Band gap, electron affinity and ionisation energy for a set of films that contain sulfur

We used PySCF with PW91 to calculate the band gap, electron affinity and ionisation energy of 6 films that contain sulfur. The table shows the values. Structural relaxation had been done with PBEsol before these calculations.

```
crystal        crystal structure                     film  band gap (eV)  electron affinity (eV)  ionisation energy (eV)
Hg2SeS(11-20)               P3m1                    4.3 Å          1.667                     3.8                   5.473
CdS(110)             zinc blende                   10.3 Å          1.648                     4.3                   5.984
PbS(001)               rock salt                   11.8 Å          1.233                     3.2                   4.394
HgS(110)             zinc blende                    8.3 Å          0.836                     4.6                   5.465
In2TeS(100)               Pmn2_1                    8.4 Å          0.773                     4.6                   5.350
Ba3Pb2S5(110)                  –  11 Å, Pb at the surface          0.585                     4.6                   5.228
```

The largest band gap in the table is that of Hg2SeS(11-20), 1.667 eV. The smallest is that of Ba3Pb2S5(110), 0.585 eV. Crystals with a larger electron affinity mostly have a smaller band gap. Compare Hg2SeS(11-20) and PbS(001). The electron affinity is 3.8 eV for Hg2SeS(11-20) and 3.2 eV for PbS(001). The band gap of Hg2SeS(11-20), 1.667 eV, is nevertheless larger than that of PbS(001), 1.233 eV.